# Table of lattice parameter a and density for crystals of the CsCl type

For 9 crystals of the CsCl type, the lattice parameter a and density were calculated with LDA, using VASP, and are collected in the table below.

```
crystal,a (Å),density (g/cm³)
CaMg,3.85,1.87
SrCa,4.38,2.52
BaSr,4.70,3.60
TiAl,3.13,4.07
NaI,3.91,4.15
SrO,3.05,6.07
VRu,2.95,9.82
NbRu,3.12,10.59
TaRu,3.12,15.36
```

As a tendency, a higher density goes with a smaller lattice parameter a. A few crystals may depart from it. The trend does not hold for BaSr and CaMg. Although BaSr has the higher density, 3.60 g/cm³ compared with 1.87 g/cm³, its lattice parameter a of 4.70 Å is larger than that of CaMg, 3.85 Å.

No crystal in the table has a lattice parameter a above that of BaSr, which is 4.70 Å, and none has one below that of VRu, which is 2.95 Å. A mean lattice parameter a of 3.06 Å is found for the 3 crystals that contain ruthenium, against 3.84 Å for the remaining ones. TiAl and NaI almost share a density (4.07 g/cm³, 4.15 g/cm³), while their lattice parameter a values, 3.13 Å and 3.91 Å, lie clearly apart. Measured volumes are usually a little larger than those from LDA, and measured densities correspondingly a little lower.